Computed density, formation energy and volume per atom across crystals that contain aluminium

Calculations with PBEsol in VASP 6.6.1 give the density, formation energy and volume per atom shown here. The set holds 8 crystals that contain aluminium.

| crystal | structure | density (g/cm³) | formation energy (eV/atom) | volume per atom (Å³) |
|---|---|---|---|---|
| YSc4Al2N7 | Cm | 4.6 | −1.737 | 10.93 |
| ScAl2GaN4 | Pm | 4.0 | −1.291 | 11.59 |
| Al3Pd2Pt2Ge | P1 | 10.8 | −0.851 | 14.52 |
| AlGa9In2N12 | P31m | 6.1 | −0.570 | 11.91 |
| Zr3Hf3AlSn | R3 | 9.5 | −0.273 | 20.78 |
| Ti2Al9W | P4/mmm | 4.7 | −0.236 | 15.28 |
| Al2CuIr | P3m1 | 9.1 | −0.148 | 14.09 |
| Al2BiSb | Pm | 5.2 | 0.002 | 30.60 |

Look at formation energy and volume per atom side by side. A higher formation energy usually comes with a larger volume per atom. Al2CuIr goes against this. Its formation energy is higher than that of Zr3Hf3AlSn, −0.148 eV/atom against −0.273 eV/atom. Yet its volume per atom is smaller: 14.09 Å³ against 20.78 Å³. Of all the crystals here, Al2BiSb has the highest formation energy. Its value is 0.002 eV/atom. The lowest formation energy is that of YSc4Al2N7, −1.737 eV/atom. Split the table in two. The 3 crystals that contain nitrogen average −1.199 eV/atom in formation energy, the others −0.301 eV/atom.